**Density of states near the Fermi level, outward shift of the neighbours and maximum shift of a host atom of point defects in crystals that contain tin**

The table lists the density of states near the Fermi level, outward shift of the neighbours and maximum shift of a host atom of 14 point defects in crystals that contain tin, calculated with rVV10 in the unnamed plane-wave code.

| crystal | crystal structure | defect | DOS within 0.4 eV of the Fermi level (states/eV per atom) | mean outward shift of neighbours (Å) | max. shift of a host atom (Å) |
|---|---|---|---|---|---|
| TaSn2Se4S2 | P3m1 | Se vacancy (site 2 of 4), cell of 35 atoms | 0.33 | −0.01 | 0.70 |
| SnPbTeSe2 | R3m | Te vacancy, cell of 34 atoms | 0.53 | 0.26 | 0.26 |
| Ge2SnSb2Te6 | R3m | Te vacancy (site 6 of 6), cell of 32 atoms | 0.34 | 0.41 | 0.41 |
| TiPt2SnSe8 | P3m1 | Ti-on-Pt antisite (site 1 of 2), cell of 36 atoms | 0.38 | 0.04 | 0.10 |
| MoSnSe2S2 | P3m1 | S-on-Mo antisite (site 1 of 2), cell of 36 atoms | 0.37 | 0.20 | 0.39 |
| GeSn5C4 | R3m | Sn vacancy (site 5 of 5), cell of 29 atoms | 0.26 | 0.26 | 0.33 |
| Ta2Sn3Se10 | C2/m | Ta vacancy, cell of 29 atoms | 0.36 | 0.02 | 0.44 |
| VSnTe4 | P2/m | V vacancy, cell of 23 atoms | 0.72 | −0.12 | 0.63 |
| Sn3Te4 | R-3m | Te-on-Sn antisite (site 2 of 2), cell of 28 atoms | 0.51 | −0.01 | 0.07 |
| Sn2TeSeS2 | P1 | Te vacancy (site 1 of 2), cell of 23 atoms | 0.27 | 0.00 | 0.48 |
| WSnTeSeS2 | P3m1 | Te-on-Se antisite, cell of 24 atoms | 0.31 | 0.21 | 0.58 |
| Nb2Sn2SeS7 | P3m1 | S-on-Sn antisite (site 2 of 2), cell of 36 atoms | 0.38 | −0.10 | 0.11 |
| VPtSnS6 | Cm | S vacancy (next to 2 Sn and 1 V), cell of 26 atoms | 0.37 | 0.21 | 0.55 |
| TaSn4S10 | P-3m1 | S vacancy (site 3 of 5), cell of 44 atoms | 0.27 | −0.05 | 0.11 |

The outward shift of the neighbours ranges from −0.12 Å for the V vacancy in VSnTe4 to 0.41 Å for the Te vacancy in Ge2SnSb2Te6. Sorted by outward shift of the neighbours, the crystals show no systematic order in density of states near the Fermi level.